Ionisation energy and band gap of films that contain zinc

The table lists the ionisation energy and band gap of 11 films that contain zinc. All values were calculated with PBE in GPAW with local orbitals.

| crystal | crystal structure | film | ionisation energy (eV) | band gap (eV) |
|---|---|---|---|---|
| CaZn2Sb2(10-11) | P-3m1 | 10.4 Å | 4.09 | 0.46 |
| ZnSnBi2(11-20) | R3m | 4.7 Å | 4.28 | 0.42 |
| Na2ZnGeO4(010) | C2/m | 7.6 Å | 4.30 | 1.25 |
| ZnSnSb2(110) | I-42d | 9.0 Å | 4.42 | 0.16 |
| ZnGeAsP(11-20) | R3m | 8.0 Å | 4.85 | 0.26 |
| MgZnO2(10-10) | R-3m | 5.3 Å | 4.89 | 0.98 |
| ZnTe(110) | zinc blende | 17.5 Å | 5.17 | 1.47 |
| Zn4Te2SeS(010) | Cm | 10.4 Å | 5.47 | 1.79 |
| ZnCdTe2(11-20) | P3m1 | 4.5 Å | 5.54 | 2.64 |
| ZnSnO3(001) | C2/m | 7.7 Å | 7.57 | 1.60 |
| MgZnF4(100) | Cmmm | 16.8 Å | 8.90 | 4.11 |

MgZnF4(100) has the highest ionisation energy in the table, 8.90 eV. CaZn2Sb2(10-11) has the lowest ionisation energy, 4.09 eV. In most cases, the band gap is larger where the ionisation energy is higher. This is a tendency, not a rule. Compare ZnSnSb2(110) and CaZn2Sb2(10-11). ZnSnSb2(110) has the higher ionisation energy, 4.42 eV against 4.09 eV. But its band gap is smaller, 0.16 eV against 0.46 eV.